**Summary of maximum atomic spin moment and density of states near the Fermi level for films with (001) faces**

All values in the table are calculated. They cover the maximum atomic spin moment and density of states near the Fermi level of 10 films with (001) faces and come from PBEsol runs in FLEUR MaX-R8.1. Before the calculations, the structures were relaxed using PBE.

| crystal | crystal structure | film | max. spin moment of an atom (μB) | DOS within 0.2 eV of the Fermi level (states/eV per atom) |
|---|---|---|---|---|
| FeReMo(001) | – | 13 Å, Re at the surface | 2.278 | 1.011 |
| Sr2VO4(001) | I4/mmm | 19.2 Å | 0.693 | 0.359 |
| Fe2Ni2Pt(001) | – | 13 Å, Pt at the surface | 2.845 | 0.951 |
| Cu2Pd5(001) | – | 14 Å, Cu at the surface | 0.000 | 1.527 |
| FeMo2(001) | – | 13 Å, Mo at the surface | 2.233 | 0.906 |
| Mn2Fe5(001) | – | 10 Å, Mn at the surface | 3.534 | 1.059 |
| Fe3Co2(001) | – | 7 Å, Co at the surface | 2.566 | 1.021 |
| Fe5Ru2(001) | – | 10 Å, Ru at the surface | 2.508 | 1.005 |
| Fe2Ni(001) | I4/mmm | 22.2 Å | 2.829 | 0.892 |
| Fe(001) | – | 10 Å, Fe at the surface | 2.951 | 1.179 |

Knowing the density of states near the Fermi level of a crystal here says little about its maximum atomic spin moment. Mn2Fe5(001) has the largest maximum atomic spin moment in the table (3.534 μB), and Cu2Pd5(001) the smallest maximum atomic spin moment (0.000 μB).